I ran MS2 calculations in GPAW for 8 crystals that contain sulfur and collected their density of states near the Fermi level and Fermi velocity in the table below. Structural relaxation was done separately, with PBE+D3(BJ), before the calculations reported here. I derived the mean atomic mass from each formula. It is not an output of the calculations.

| crystal | DOS within 0.2 eV of the Fermi level (states/eV per atom) | mean atomic mass (u) | mean Fermi velocity (×10⁵ m/s) |
|---|---|---|---|
| TaS2 (CdI2 type) | 0.5 | 82 | 5.686 |
| TaS2 (R-3m) | 0.5 | 82 | 5.626 |
| NbS2 (CdI2 type) | 0.5 | 52 | 4.945 |
| MoS2 (R-3m) | 0.3 | 53 | 4.026 |
| VS2 (CdI2 type) | 0.7 | 38 | 3.402 |
| NbS2 (R3m) | 0.9 | 52 | 2.435 |
| NbSeS (R3m) | 0.9 | 68 | 2.338 |
| NbTeS (R3m) | 0.9 | 84 | 2.283 |

TaS2 (CdI2 type) has the highest Fermi velocity in the table, at 5.686 ×10⁵ m/s, and NbTeS the lowest Fermi velocity, at 2.283 ×10⁵ m/s. The data show an inverse link between density of states near the Fermi level and Fermi velocity, although some crystals may not follow it. An example against the trend: TaS2 (CdI2 type) has a higher density of states near the Fermi level than MoS2, 0.5 states/eV per atom compared with 0.3 states/eV per atom, and still a higher Fermi velocity, 5.686 ×10⁵ m/s compared with 4.026 ×10⁵ m/s.